We calculate the distance to the site's neighbours and maximum gap near the Fermi level of 6 point defects in crystals that contain sulfur. We use r2SCAN+rVV10 and run the calculations in the unnamed code. The table below shows the results.

| crystal | crystal structure | defect | mean distance to neighbours (Å) | max. gap near the Fermi level (eV) |
|---|---|---|---|---|
| InAgS2 | I-42d | Zn-doped, cell of 32 atoms | 2.322 | 0.9 |
| CdCuAgSiS4 | I-4 | Au-doped, cell of 32 atoms | 2.495 | 1.2 |
| Bi2Te2S | R-3m | As-doped, cell of 35 atoms | 2.795 | 0.5 |
| GeSnS3 | P2_1/c | Br-doped, cell of 40 atoms | 2.668 | 0.6 |
| SnS2 | P6_3mc | Hf-doped, cell of 24 atoms | 2.565 | 1.0 |
| Ge8Se7S | Pm | 6.25% Ga | 2.568 | 0.8 |

The distance to the site's neighbours and the maximum gap near the Fermi level tend to move in opposite directions. A larger distance to the site's neighbours usually goes with a smaller maximum gap near the Fermi level. An exception is Au-doped CdCuAgSiS4 against Zn-doped InAgS2. Its distance to the site's neighbours is larger (2.495 Å against 2.322 Å), yet its maximum gap near the Fermi level is larger (1.2 eV against 0.9 eV). Au-doped CdCuAgSiS4 has the largest maximum gap near the Fermi level in the table, at 1.2 eV. As-doped Bi2Te2S has the smallest, at 0.5 eV.